This section reports the volume per atom and density of 6 crystals that contain molybdenum. The values were computed at the revPBE+D4 level using VASP. Unlike the other columns, the mean atomic mass comes from the formula alone.

```
crystal           volume per atom (Å³)  mean atomic mass (u)  density (g/cm³)
MoS2 (P-3m1)                      16.3                    53              5.4
MoS2 (P6_3/mmc)                   16.8                    53              5.3
MoSe2 (P6_3/mmc)                  19.4                    85              7.3
MoS2 (R3m)                        16.7                    53              5.3
MoSi2 (P6_222)                    12.9                    51              6.5
MoTe2 (P6_3/mmc)                  23.8                   117              8.2
```

The volume per atom ranges from 12.9 Å³ for MoSi2 to 23.8 Å³ for MoTe2. Where the mean atomic mass is higher, the volume per atom is mostly larger too. Down the group, the volume per atom rises at each step: MoS2 (P6_3/mmc) 16.8 Å³, MoSe2 19.4 Å³, MoTe2 23.8 Å³.